Degree of spin polarisation near the Fermi level and density of crystals that contain cobalt

The degree of spin polarisation near the Fermi level and density tabulated here were calculated for 10 crystals that contain cobalt. The calculations used PBEsol and were run in the unnamed plane-wave code. The column for mean atomic mass follows from each formula alone and is independent of the calculations.

| crystal | degree of spin polarisation (%) | density (g/cm³) | mean atomic mass (u) |
|---|---|---|---|
| Co4W (I4/m) | 21 | 12.5 | 83.9 |
| Fe4Co3Pt (Im-3m) | 71 | 10.5 | 74.4 |
| Co6Ru (C2/m) | 26 | 10.0 | 65.0 |
| CoCuAg (P3m1) | 64 | 9.8 | 76.8 |
| Fe4CoNi2Pd (Amm2) | 64 | 9.2 | 63.3 |
| CoGe (CsCl type) | 47 | 9.1 | 65.8 |
| Mn2Co2N (Cmmm) | 39 | 8.1 | 48.3 |
| AlCoCu2 (R-3m) | 43 | 7.4 | 53.3 |
| SrY2CoO5 (Immm) | 51 | 5.8 | 44.9 |
| Al2CoB6 (R-3m) | 51 | 4.0 | 19.8 |

There is no evident trend linking the density to the degree of spin polarisation near the Fermi level across these entries. The highest degree of spin polarisation near the Fermi level in the table belongs to Fe4Co3Pt (71 %). The lowest degree of spin polarisation near the Fermi level belongs to Co4W (21 %).